Density of states near the Fermi level and surface energy across films that contain silver

The table lists density of states near the Fermi level and surface energy for 10 films that contain silver. We compute every value with PBEsol, running GPAW.

```
crystal,crystal structure,film,DOS within 0.2 eV of the Fermi level (states/eV per atom),surface energy (J/m²)
Al5Ag(100),C2/m,14.0 Å,0.4,0.97
ScAlCdAg(110),F-43m,4.7 Å,0.7,1.13
Li2AgPb(110),F-43m,4.7 Å,0.4,0.67
AgAuPt2(010),C2/m,4.2 Å,1.3,1.87
Al4Ag(100),C2/m,4.1 Å,0.4,1.05
In3Ag2(0001),P-3m1,11.7 Å,0.4,0.58
InAgBi(010),Imm2,6.3 Å,0.5,0.58
Cu2AgSn(100),Pmn2_1,8.9 Å,0.3,0.93
TiAg3(111),Cu3Au type,4.7 Å,1.2,1.07
Li2AgP(0001),P6_3/mmc,11.4 Å,0.1,0.49
```

When the density of states near the Fermi level goes up, the surface energy mostly goes up with it. In3Ag2(0001) breaks this: its density of states near the Fermi level is 0.4 states/eV per atom against 0.3 states/eV per atom for Cu2AgSn(100), so it has the higher density of states near the Fermi level, yet its surface energy of 0.58 J/m² is lower than the 0.93 J/m² of Cu2AgSn(100).